Elastic constant C13, Young's modulus, elastic constant C12 and elastic constant C44 of crystals that contain phosphorus

The table below gives the elastic constant C13, Young's modulus, elastic constant C12 and elastic constant C44 of 19 crystals that contain phosphorus. I calculated all values with PBE in VASP 6.6.1.

| crystal | C13 (GPa) | Young's modulus (GPa) | C12 (GPa) | C44 (GPa) |
|---|---|---|---|---|
| BaCa2AsP (P4mm) | 21.02 | 25.06 | 10.05 | 4 |
| RbPb2PBr2 (P-6m2) | 18.10 | 32.97 | 20.82 | 16 |
| RbScPBr (R3m) | 17.19 | 42.50 | 24.85 | 15 |
| In4SbP3 (P3m1) | 27.11 | 62.46 | 39.38 | 21 |
| Al4SbAs2P (R3m) | 32.30 | 94.37 | 38.38 | 33 |
| YCd4PO4 (P4/mmm) | 47.90 | 94.64 | 87.87 | 29 |
| Al2Ga3As4P (R3m) | 30.73 | 103.53 | 38.35 | 37 |
| Al2Ga3InP6 (P3m1) | 36.13 | 112.68 | 44.07 | 39 |
| La2PN (P4/mmm) | 42.12 | 133.05 | 62.03 | 45 |
| Al2Ga3InP3N3 (P31m) | 54.49 | 139.15 | 72.26 | 47 |
| Al3P2N (I-4m2) | 79.38 | 143.14 | 50.21 | 69 |
| AlGaPN (P3m1) | 60.35 | 144.60 | 64.52 | 49 |
| GaBSbP (R3m) | 28.69 | 148.20 | 39.72 | 51 |
| YPO4 (I4_1/amd) | 90.91 | 158.17 | 26.67 | 70 |
| AlBP2 (P3m1) | 42.52 | 173.88 | 45.46 | 57 |
| GaBP2 (P3m1) | 35.20 | 188.29 | 46.72 | 66 |
| Ti2AlNi2P (R3m) | 82.96 | 197.42 | 95.97 | 75 |
| Sc2PN (P4/mmm) | 56.22 | 219.20 | 73.10 | 81 |
| Ta2AsP (P-6m2) | 147.05 | 289.02 | 107.15 | 187 |

- The table shows a general trend of higher elastic constants C44 in crystals with higher Young's moduli.
- GaBSbP does not fit this tendency: its Young's modulus is higher than that of Al3P2N (148.20 GPa against 143.14 GPa), yet its elastic constant C44 is lower (51 GPa against 69 GPa).
- GaBP2 and YPO4 also depart from the tendency. Although the Young's modulus of GaBP2 is higher, at 188.29 GPa compared with 158.17 GPa for YPO4, its elastic constant C44 (66 GPa) is lower than that of YPO4 (70 GPa).
- Among these crystals, the Young's modulus reaches its maximum of 289.02 GPa for Ta2AsP and its minimum of 25.06 GPa for BaCa2AsP.